**The gap between filled and empty levels, maximum shift of a host atom and defect formation energy of fluorine interstitials in crystals that contain oxygen**

Using Quantum ESPRESSO 7.5 at the PBE level, we calculated the gap between filled and empty levels, maximum shift of a host atom and defect formation energy of 9 fluorine interstitials in crystals that contain oxygen. The table summarizes the results.

| crystal | crystal structure | defect | gap between filled and empty levels (eV) | max. shift of a host atom (Å) | defect formation energy (eV) |
|---|---|---|---|---|---|
| Si3GeO8 | Cmmm | F interstitial, cell of 25 atoms | 1.32 | 0.8 | 4.3 |
| SiGe3O8 | P2 | F interstitial, cell of 25 atoms | 0.92 | 0.6 | 3.8 |
| LaAlO3 | I4/mcm | F interstitial, cell of 41 atoms | 1.24 | 1.3 | 1.6 |
| BaTiO3 | Amm2 | F interstitial, cell of 31 atoms | 1.16 | 1.4 | 0.8 |
| Zr3HfO8 | I-42m | F interstitial, cell of 25 atoms | 1.25 | 1.1 | 0.7 |
| ZnCu2O4 | I4_1/amd | F interstitial, cell of 29 atoms | 0.16 | 0.7 | 0.5 |
| LiIO3 | P6_3 | F interstitial, cell of 31 atoms | 0.00 | 1.6 | 0.3 |
| InAgO2 | R-3m | F interstitial, cell of 29 atoms | 0.00 | 0.3 | −1.1 |
| Na2HgO2 | I4/mmm | F interstitial, cell of 26 atoms | 0.00 | 0.1 | −1.9 |

Crystals with a higher defect formation energy tend to have a larger gap between filled and empty levels as well. The trend does not hold for the F interstitial in SiGe3O8 and the F interstitial in Zr3HfO8. Although the defect formation energy of the F interstitial in SiGe3O8 is higher (3.8 eV versus 0.7 eV), its gap between filled and empty levels, 0.92 eV, is smaller than that of the F interstitial in Zr3HfO8, 1.25 eV.

Each defect is neutral. The reference for exchanged atoms is the corresponding pure element.